**Computed distance to the site's neighbours and change in volume per atom for a set of point defects in crystals that contain indium**

Listed below are 14 point defects in crystals that contain indium and their distance to the site's neighbours and change in volume per atom, each computed in UPET with PET-OMat-S+D3(BJ).

```
crystal	crystal structure	defect	mean distance to neighbours (Å)	change in volume (%)
In2CdO4	spinel	25% Ga	2.06	-4.618
InSe	R3m	Rh-doped, cell of 28 atoms	2.61	-4.349
InBi3Se6	Cm	Si-doped, cell of 30 atoms	2.83	-1.707
In6Te3Se2S	P3m1	16.7% Cd	2.81	-1.578
AlGaInSb3	P3m1	S-doped, cell of 24 atoms	2.56	-1.494
GaInP2	I-42d	Fe-doped, cell of 32 atoms	2.27	-0.894
InN	zinc blende	Sn-doped, cell of 32 atoms	2.10	0.024
Ga3InTeSe3	P3m1	Pb-doped, cell of 32 atoms	2.85	0.400
AlInSbP	P3m1	11.1% Si	2.53	0.484
GaInS2	P6_3mc	Pb-doped, cell of 32 atoms	2.65	0.831
AlInAsP	P3m1	25% Se, +1% biaxial strain in the (0001) plane	2.64	0.987
In2SbAs	P-4m2	12.5% Sn	2.69	1.015
GaIn5N6	P3m1	16.7% O	2.22	1.738
CuInS2	I-42d	Ag-doped, cell of 32 atoms	2.50	1.799
```

No clear relation between change in volume per atom and distance to the site's neighbours is apparent in this table. A mean distance to the site's neighbours of 2.77 Å is obtained for the 4 crystals that contain selenium, compared with 2.42 Å for the others.